Comparison of Poisson's ratio, formation energy and Debye temperature across crystals of space group Pnma

Listed below are the Poisson's ratio, formation energy and Debye temperature of 18 crystals of space group Pnma. None of the values is taken from experiment: each was calculated with MACE-MPA-0, with MACE used for the runs.

```
crystal  Poisson's ratio  formation energy (eV/atom)  elastic Debye temperature (K)
Co2PdB             0.357                       -0.13                            411
MnCo2B             0.269                       -0.24                            548
MnAsS              0.343                       -0.26                            182
TiTaSi             0.271                       -0.59                            431
HfTaSi             0.267                       -0.70                            366
HfNbSi             0.269                       -0.72                            399
ZrTaSi             0.247                       -0.74                            412
MgRuO3             0.356                       -1.72                            493
GaSnBO4            0.268                       -2.08                            398
ZnSiO3             0.268                       -2.14                            782
CsBaBr3            0.309                       -2.21                            111
Ga2SiO5            0.292                       -2.35                            543
ZrGeO3             0.339                       -2.42                            421
SrGaBO4            0.299                       -2.60                            488
SrCaO2             0.293                       -2.88                            412
SrZrO3             0.268                       -3.41                            537
Sc2O3              0.302                       -3.53                            577
Y2O3               0.296                       -3.59                            468
```

If the crystals are sorted by Debye temperature, the values of Poisson's ratio show no recognisable trend. The highest Poisson's ratio in the table is found for Co2PdB, at 0.357, and the lowest Poisson's ratio for ZrTaSi, at 0.247. A mean Poisson's ratio of 0.262 is obtained for the 3 crystals that contain tantalum, and one of 0.302 for the rest. Along TiTaSi 0.271, ZrTaSi 0.247, HfTaSi 0.267, where one element moves down its group while the rest is kept fixed, the Poisson's ratio rises at some steps and falls at others.